## Maximum gap near the Fermi level, change in volume per atom and distance to the site's neighbours of point defects in crystals that contain aluminium

The maximum gap near the Fermi level, change in volume per atom and distance to the site's neighbours of 11 point defects in crystals that contain aluminium were calculated with PBEsol in the unnamed plane-wave code, and the results are collected in the following table.

```
crystal	crystal structure	defect	max. gap near the Fermi level (eV)	change in volume (%)	mean distance to neighbours (Å)
Al2O3	R3m	Pb-doped, cell of 35 atoms	2.0	4.2	2.2912
Ga3AlN4	P3m1	Pb-doped, +3% biaxial strain in the (0001) plane, cell of 32 atoms	1.2	2.2	2.2293
AlN	wurtzite	Na-doped, cell of 48 atoms	3.4	1.9	2.2027
GaAlN2	P3m1	Sc-doped, cell of 48 atoms	2.6	1.3	2.0374
AlGaAg2S4	I-4	Cd-doped, cell of 40 atoms	1.3	1.1	2.4881
AlIn3P4	P-43m	Ge-doped, cell of 32 atoms	0.8	0.8	2.4386
AlAgS2	P3m1	11.1% Ge	0.8	0.8	2.5071
AlGaInAsP2	Cm	Ge-doped, cell of 36 atoms	0.9	0.7	2.4523
AlGa2In3P6	C2	Hg-doped, cell of 36 atoms	1.0	-0.3	2.5092
GaAlP2	R3m	Ge-doped, cell of 28 atoms	0.5	-0.6	2.4069
Al2Ga2As3P	P-4m2	C-doped, cell of 32 atoms	0.9	-3.5	2.0082
```

Of all the crystals in the table, Pb-doped Al2O3 has the largest change in volume per atom, 4.2 %, and C-doped Al2Ga2As3P the smallest, -3.5 %. There is a general tendency for the change in volume per atom to be larger in crystals whose maximum gap near the Fermi level is larger, even if not every pair follows it. One exception is Hg-doped AlGa2In3P6 compared with Ge-doped AlIn3P4. Its maximum gap near the Fermi level of 1.0 eV exceeds the 0.8 eV of Ge-doped AlIn3P4, while its change in volume per atom of -0.3 % is smaller than the 0.8 % of Ge-doped AlIn3P4. The same kind of reversal occurs for Na-doped AlN relative to Pb-doped Al2O3. Here Na-doped AlN is the crystal with the larger maximum gap near the Fermi level, 3.4 eV as opposed to 2.0 eV, while its change in volume per atom turns out to be smaller than that of Pb-doped Al2O3 (1.9 % against 4.2 %). The 5 crystals that contain phosphorus have a mean change in volume per atom of -0.6 %, while the others average 1.9 %.